# Crystals that contain tellurium compared by minimum direct gaps

For 10 crystals that contain tellurium, the minimum direct gaps listed here come from calculations with G0W0@LDA, carried out in ABINIT 10.8.3. All values refer to crystal structures that were relaxed beforehand with PBEsol. The mean atomic mass listed in the table is not a result of the calculations. It follows directly from the chemical formula.

| crystal | mean atomic mass (u) | minimum direct gap (eV) |
|---|---|---|
| HgTe (P3_121) | 164.09 | 0.827 |
| HgTe (P3_221) | 164.09 | 0.865 |
| CsAuTe (Pmma) | 152.49 | 1.815 |
| MgCd2Te2Se (P3m1) | 97.22 | 1.520 |
| ZnTe (P6_422) | 96.49 | 0.951 |
| ZnTe (zinc blende) | 96.49 | 2.062 |
| Zn3Te2Se (P3m1) | 88.39 | 1.214 |
| BeTe (zinc blende) | 68.31 | 4.651 |
| K3TeF (Pm-3m) | 52.78 | 3.990 |
| Mg2TeS (P3m1) | 52.07 | 2.602 |

The largest minimum direct gap in the table belongs to BeTe, at 4.651 eV, while HgTe (P3_121) sits at the other end with 0.827 eV. In most cases, the crystals with the larger minimum direct gap turn out to be the ones with the lower mean atomic mass. The trend does not always hold. CsAuTe has a larger minimum direct gap than ZnTe (P6_422) (1.815 eV against 0.951 eV), yet its mean atomic mass is higher: 152.49 u compared with 96.49 u.